The table below contains 13 tin-doped crystals. For each of them it gives the substitution energy and distance to the site's neighbours, which were calculated with PET-OMat-S using UPET.

```
crystal     crystal structure                                                               defect  substitution energy (eV)  mean distance to neighbours (Å)
VGaC2                      Cm                                           Sn-doped, cell of 40 atoms                     0.233                           2.1643
Sc5In2N7                 Immm                                           Sn-doped, cell of 28 atoms                     0.479                           2.2605
MnGa4                   Im-3m                                           Sn-doped, cell of 30 atoms                     0.760                           2.5162
GaInS3                     Cm                                           Sn-doped, cell of 30 atoms                     0.833                           2.4325
Zr5Si3               P6_3/mcm                                           Sn-doped, cell of 32 atoms                     0.938                           3.0127
GaP                     I-4m2  Sn-doped, +2.4% biaxial strain in the (001) plane, cell of 32 atoms                     1.063                           2.5287
Ga2Ag2TeS3                 C2                                           Sn-doped, cell of 32 atoms                     1.222                           2.6316
Al4As3P                   R3m   Sn-doped, +3% biaxial strain in the (0001) plane, cell of 32 atoms                     1.224                           2.6265
AlAs                 wurtzite                                           Sn-doped, cell of 48 atoms                     1.224                           2.6469
GaAlAs2                  P3m1                                           Sn-doped, cell of 36 atoms                     1.282                           2.6288
Ti6Al16Pt7              Fm-3m                                           Sn-doped, cell of 29 atoms                     1.575                           2.8912
AlGa3O6                    Cm                                           Sn-doped, cell of 30 atoms                     2.553                           2.0078
TaMoN2                  P-3m1                                           Sn-doped, cell of 32 atoms                     4.444                           2.3635
```

Comparing the substitution energy with the distance to the site's neighbours across the table, no clear pattern appears. The defects are neutral, and their energies are for atoms exchanged with the pure elements.